### Volume per atom, formation energy and elastic constant C13 of crystals that contain copper from calculation

Using SevenNet with SevenNet-l3i5, the volume per atom, formation energy and elastic constant C13 were calculated for 17 crystals that contain copper, and the table below presents them side by side.

| crystal | structure | volume per atom (Å³) | formation energy (eV/atom) | C13 (GPa) |
|---|---|---|---|---|
| Sr2Cu2SeSF2 | P4mm | 17.911 | -2.07 | 44.6 |
| Ba2CuS3 | P-6 | 35.505 | -1.18 | 14.0 |
| Cu2H3BrO3 | R-3m | 11.438 | -0.72 | 55.4 |
| LiCuI2 | P4/mmm | 25.095 | -0.64 | 28.7 |
| ZnCu2GeSe4 | I-4 | 22.543 | -0.37 | 50.1 |
| Cu2HgSnSe4 | I-4 | 25.513 | -0.28 | 46.6 |
| KCuAs | P6_3/mmc | 25.254 | -0.23 | 12.7 |
| AlCuIrRu | P4mm | 13.539 | -0.18 | 203.6 |
| CrAl5CuW | P4/mmm | 14.282 | -0.17 | 116.6 |
| CoCuSi2As2 | R3m | 15.197 | -0.16 | 108.2 |
| Cu6PtRh | P-6m2 | 12.696 | -0.06 | 118.4 |
| CuAuSnBi | P3m1 | 22.831 | -0.06 | 65.8 |
| CoNiCu2 | P4mm | 11.315 | 0.02 | 167.1 |
| Cu2PtIr | R3m | 13.847 | 0.02 | 127.6 |
| Cu2AgSn2 | P3m1 | 19.141 | 0.04 | 61.1 |
| CuRh | WC type | 13.301 | 0.06 | 127.7 |
| CrInFeCu | P4mm | 14.501 | 0.33 | 124.7 |

A general trend links the two properties, in that a higher formation energy usually comes with a higher elastic constant C13. Compare Cu2AgSn2 with AlCuIrRu: Cu2AgSn2 has the higher formation energy, 0.04 eV/atom against -0.18 eV/atom, while its elastic constant C13 of 61.1 GPa is lower than the 203.6 GPa of AlCuIrRu. CrInFeCu stands out with a formation energy of 0.33 eV/atom, the highest in the table, while the formation energy of Sr2Cu2SeSF2, at -2.07 eV/atom, is the lowest. Grouping the table in two, the 3 crystals that contain selenium reach a mean formation energy of -0.91 eV/atom, and the other crystals one of -0.21 eV/atom.